The width of the top valence band, volume per atom, shortest interatomic distance and density of 11 crystals of two elements have been calculated with r2SCAN, using the unnamed code. The results are collected in the following table.

```json
[
  {"crystal": "Ba3As2 (P-3m1)", "top valence band width (eV)": 0.8, "volume per atom (Å³)": 38.2, "shortest distance (Å)": 3.283, "density (g/cm³)": 4.88},
  {"crystal": "InP (zinc blende)", "top valence band width (eV)": 2.9, "volume per atom (Å³)": 25.8, "shortest distance (Å)": 2.558, "density (g/cm³)": 4.70},
  {"crystal": "CsI (CsCl type)", "top valence band width (eV)": 1.2, "volume per atom (Å³)": 49.0, "shortest distance (Å)": 3.993, "density (g/cm³)": 4.40},
  {"crystal": "SiGe (wurtzite)", "top valence band width (eV)": 3.6, "volume per atom (Å³)": 21.3, "shortest distance (Å)": 2.396, "density (g/cm³)": 3.93},
  {"crystal": "CrF6 (R-3)", "top valence band width (eV)": 0.2, "volume per atom (Å³)": 13.1, "shortest distance (Å)": 1.727, "density (g/cm³)": 3.00},
  {"crystal": "SiO2 (P4_12_12)", "top valence band width (eV)": 0.6, "volume per atom (Å³)": 14.3, "shortest distance (Å)": 1.613, "density (g/cm³)": 2.33},
  {"crystal": "NaBr (rock salt)", "top valence band width (eV)": 0.8, "volume per atom (Å³)": 26.3, "shortest distance (Å)": 2.974, "density (g/cm³)": 3.25},
  {"crystal": "ZrO2 (fluorite)", "top valence band width (eV)": 1.7, "volume per atom (Å³)": 11.0, "shortest distance (Å)": 2.204, "density (g/cm³)": 6.21},
  {"crystal": "AlAs (zinc blende)", "top valence band width (eV)": 2.9, "volume per atom (Å³)": 22.9, "shortest distance (Å)": 2.459, "density (g/cm³)": 3.70},
  {"crystal": "BiB (zinc blende)", "top valence band width (eV)": 4.4, "volume per atom (Å³)": 20.7, "shortest distance (Å)": 2.378, "density (g/cm³)": 8.82},
  {"crystal": "K3P (P6_3/mmc)", "top valence band width (eV)": 0.3, "volume per atom (Å³)": 35.0, "shortest distance (Å)": 3.276, "density (g/cm³)": 1.76}
]
```

Where the width of the top valence band is larger, the density is mostly higher too. An exception is found in AlAs and Ba3As2: the width of the top valence band of AlAs is larger (2.9 eV against 0.8 eV), yet its density is lower (3.70 g/cm³ against 4.88 g/cm³). Of all entries, BiB has the highest density, at 8.82 g/cm³, while K3P has the lowest, at 1.76 g/cm³.